Using CP2K 2026.2 with PBEsol, we computed Fermi velocity and volume per atom for 11 crystals of space group P-6m2. The values follow.

```
crystal  mean Fermi velocity (×10⁵ m/s)  volume per atom (Å³)
LaAlGe                              3.7                  23.4
HfTiN2                              4.3                  10.4
TaNbPC                              5.0                  16.1
LaCdGe                              4.2                  25.5
LaInGe                              5.4                  25.9
TiWC2                               6.2                  11.7
Pt3Ir                               3.1                  14.9
LaGaGe                              4.5                  23.0
IrMo3                               4.2                  15.1
TiMoC2                              5.8                  11.7
TaNbN2                              4.7                  10.5
```

Of all entries, LaInGe has the largest volume per atom, at 25.9 Å³, and HfTiN2 the smallest, at 10.4 Å³. Across these crystals, the Fermi velocity says little about the volume per atom. For the 4 entries that contain lanthanum, the mean volume per atom comes to 24.4 Å³, compared with 12.9 Å³ for the rest.